**Computed values for point defects in crystals that contain silicon: change in volume per atom, distance to the site's neighbours and density of states near the Fermi level**

Below are the change in volume per atom, distance to the site's neighbours and density of states near the Fermi level of 12 point defects in crystals that contain silicon. None of these numbers comes from experiment. They were all calculated in the unnamed code at the PBE level.

| crystal | crystal structure | defect | change in volume (%) | mean distance to neighbours (Å) | DOS within 0.4 eV of the Fermi level (states/eV per atom) |
|---|---|---|---|---|---|
| Ta2VSi3C6 | P3m1 | 16.7% N | -1.3 | 1.9393 | 0.4 |
| Si2GeC | Pmn2_1 | 12.5% B | 1.6 | 2.0358 | 0.1 |
| SnGeSiC | Pm | 16.7% B | 1.1 | 2.1318 | 0.1 |
| NiSi | P2_13 | 25% Al | 10.9 | 2.5378 | 0.4 |
| Ni5Pd2IrSi8 | Pm | 10% Li | 0.6 | 2.5723 | 0.3 |
| NiPdSi2 | P2_1/m | 25% Ga | 1.9 | 2.5736 | 0.3 |
| SiGe4Sn3 | P3m1 | Mn-doped, cell of 32 atoms | 0.5 | 2.5869 | 0.2 |
| Ti7PtSi8 | Pm | Ga-doped, cell of 32 atoms | 0.6 | 2.6497 | 0.6 |
| CoNiPt2Si4 | Pm | Au-doped, cell of 32 atoms | 2.1 | 2.6616 | 0.3 |
| CoPtSi2 | Pmc2_1 | 25% In | 9.0 | 2.6831 | 0.5 |
| Ti3WSi3Ge | Pm | 8.33% Al | 0.2 | 2.8029 | 0.6 |
| ScZnSi | P-6m2 | 25% Ti | -3.1 | 2.8714 | 0.4 |

Look at the change in volume per atom and density of states near the Fermi level columns side by side. No clear trend appears in this set. Which crystal has the largest change in volume per atom? It is NiSi with 25% Al, at 10.9 %. The smallest belongs to ScZnSi with 25% Ti, at -3.1 %.